The table below lists the electron affinity and minimum direct gap of 10 films that contain indium, all of which were calculated with r2SCAN in VASP 6.6.1.

```
crystal,crystal structure,film,electron affinity (eV),minimum direct gap (eV)
AlGa3InP5(11-20),R3m,3.9 Å,3.6,2.432
AlIn2Sb3(11-20),P3m1,4.5 Å,3.7,1.615
In2AsP(11-20),R3m,8.5 Å,3.9,1.385
Ga2InP3(10-10),P6_3mc,10.2 Å,3.9,1.346
InAgS2(010),Pna2_1,16.3 Å,4.7,1.325
GaInSb2(11-20),R3m,8.9 Å,3.9,1.125
In2SbAs(11-20),R3m,8.9 Å,4.0,1.004
AlIn2SbAs2(100),Imm2,6.5 Å,4.6,0.896
InSb(110),zinc blende,13.8 Å,4.0,0.786
Ga3In2Sb5(100),Imm2,6.7 Å,4.4,0.594
```

The minimum direct gap and the electron affinity appear to be inversely linked, since a larger minimum direct gap generally comes with a smaller electron affinity in this set. Not all crystals fit this pattern, as the case of InAgS2(010) and InSb(110) shows: the minimum direct gap of InAgS2(010) is larger (1.325 eV against 0.786 eV), while its electron affinity is larger (4.7 eV against 4.0 eV).